On the formation energy, linear thermal expansion coefficient at 300 K and Debye temperature of crystals of space group Im-3m

The following table lists 14 crystals of space group Im-3m together with their formation energy, linear thermal expansion coefficient at 300 K and Debye temperature, values that were obtained from PBEsol calculations carried out in VASP.

<table>
<tr><th>crystal</th><th>formation energy (eV/atom)</th><th>linear thermal expansion at 300 K (×10⁻⁶/K)</th><th>elastic Debye temperature (K)</th></tr>
<tr><td>Li3ScPd4</td><td>-0.552</td><td>16</td><td>331.2</td></tr>
<tr><td>Y4Cd3Hg</td><td>-0.435</td><td>13</td><td>221.9</td></tr>
<tr><td>Mg4AuRh3</td><td>-0.479</td><td>13</td><td>354.9</td></tr>
<tr><td>Al4Ni3Pt</td><td>-0.731</td><td>12</td><td>420.4</td></tr>
<tr><td>Sc4AgRh3</td><td>-0.776</td><td>11</td><td>285.1</td></tr>
<tr><td>Al4Ni3Os</td><td>-0.618</td><td>10</td><td>471.9</td></tr>
<tr><td>Sc4CuRu3</td><td>-0.481</td><td>10</td><td>382.9</td></tr>
<tr><td>ZnAl3Rh4</td><td>-0.956</td><td>9</td><td>502.5</td></tr>
<tr><td>Al4Co3Os</td><td>-0.566</td><td>8</td><td>579.0</td></tr>
<tr><td>ScAl3Ir4</td><td>-0.959</td><td>8</td><td>404.8</td></tr>
<tr><td>Al4NiOs3</td><td>-0.457</td><td>8</td><td>422.6</td></tr>
<tr><td>Ru3OsSi4</td><td>-0.642</td><td>8</td><td>503.1</td></tr>
<tr><td>Al4RuOs3</td><td>-0.440</td><td>7</td><td>446.8</td></tr>
<tr><td>Ti4BeRu3</td><td>-0.577</td><td>7</td><td>518.8</td></tr>
</table>

In most cases, a crystal whose linear thermal expansion coefficient at 300 K is larger than that of another has the lower Debye temperature of the two, though some pairs depart from this pattern. Al4Ni3Os runs against this tendency: its linear thermal expansion coefficient at 300 K of 10 ×10⁻⁶/K is larger than that of ScAl3Ir4 (8 ×10⁻⁶/K), yet its Debye temperature, 471.9 K, is higher than the 404.8 K found for ScAl3Ir4. A further exception is found for Al4Co3Os and Al4RuOs3. Of the two, Al4Co3Os has the larger linear thermal expansion coefficient at 300 K (8 ×10⁻⁶/K against 7 ×10⁻⁶/K), yet its Debye temperature of 579.0 K is higher than the 446.8 K of Al4RuOs3. Within this set, Al4Co3Os has the highest Debye temperature, at 579.0 K, whereas Y4Cd3Hg has the lowest Debye temperature, at 221.9 K.